# Lattice parameter b and formation energy across crystals of space group Pnma that contain silicon

We collect here the lattice parameter b and formation energy of 8 crystals of space group Pnma that contain silicon. AM05 calculations in SIESTA 5.4.2 provide every value.

```
crystal	b (Å)	formation energy (eV/atom)
ZrTaSi	3.5953	-0.81
PtSi	3.5868	-0.70
PdSi	3.4053	-0.60
HfPdSi	3.8447	-1.05
HfTaSi	3.5611	-0.77
HfMoSi	3.4463	-0.77
HfPtSi	3.8666	-1.19
TiTaSi	3.4169	-0.66
```

- Crystals with a higher formation energy tend to have a smaller lattice parameter b.
- One exception involves PtSi and HfMoSi. Although PtSi has the higher formation energy, with -0.70 eV/atom against -0.77 eV/atom, its lattice parameter b of 3.5868 Å is larger than that of HfMoSi, 3.4463 Å.
- A mean lattice parameter b of 3.6797 Å characterizes the 4 crystals that contain hafnium, while the remaining crystals average 3.5011 Å.
- PdSi has the smallest lattice parameter b of the set and HfPtSi the largest, with 3.4053 Å and 3.8666 Å.